This table covers 17 point defects in crystals that contain platinum. The columns give change in volume per atom and distance to the site's neighbours, calculated with EAM in LAMMPS.

| crystal | crystal structure | defect | change in volume (%) | mean distance to neighbours (Å) |
|---|---|---|---|---|
| Al4NiPt | I422 | 25% Ag | 3.30 | 2.750 |
| FeNi5Pt2 | P4/mmm | 10% Pd | 2.83 | 2.596 |
| CuPt | R-3m | 6.25% Ag | 1.50 | 2.691 |
| Fe6NiPt | Fm-3m | Pd-doped, cell of 32 atoms | 1.27 | 2.600 |
| Fe3Ni4Pd3Pt2 | P2/m | Au-doped, cell of 24 atoms | 1.13 | 2.639 |
| CoNiPdPt | Pmmm | 12.5% Al | 1.12 | 2.681 |
| Co5PdPt4 | P4/mmm | 12.5% Au | 0.81 | 2.656 |
| CoCuPt2 | Pmmm | 25% Pd | 0.35 | 2.636 |
| Fe5Ni4Pt | Pmmm | 25% Co | 0.27 | 2.532 |
| Cu5Pt | P-3m1 | 5% Fe | 0.17 | 2.567 |
| Ni3Pt | Cmmm | 4.17% Cu | 0.11 | 2.543 |
| Ni3Pt2 | C2/m | Fe-doped, cell of 30 atoms | 0.08 | 2.575 |
| CoNiPt2 | Cmmm | 12.5% Fe | -0.07 | 2.622 |
| Pd2Pt | P-3m1 | Ni-doped, cell of 24 atoms | -0.72 | 2.729 |
| AgPt | WC type | 12.5% Ni | -1.17 | 2.766 |
| FeNiPt | P3m1 | 25% Cu | -3.04 | 2.563 |
| TiPt8 | I4/mmm | 12.5% Ni | -3.49 | 2.717 |

AgPt with 12.5% Ni has the largest distance to the site's neighbours in the table, 2.766 Å. The smallest distance to the site's neighbours belongs to Fe5Ni4Pt with 25% Co, with 2.532 Å. Sorting by distance to the site's neighbours gives no clear order in the change in volume per atom. The mean distance to the site's neighbours is 2.586 Å for the 5 crystals that contain iron. It is 2.661 Å for the rest. For Cu5Pt with 5% Fe and FeNiPt with 25% Cu, the distance to the site's neighbours is close: 2.567 Å and 2.563 Å. The change in volume per atom, however, is 0.17 % for Cu5Pt with 5% Fe and -3.04 % for FeNiPt with 25% Cu.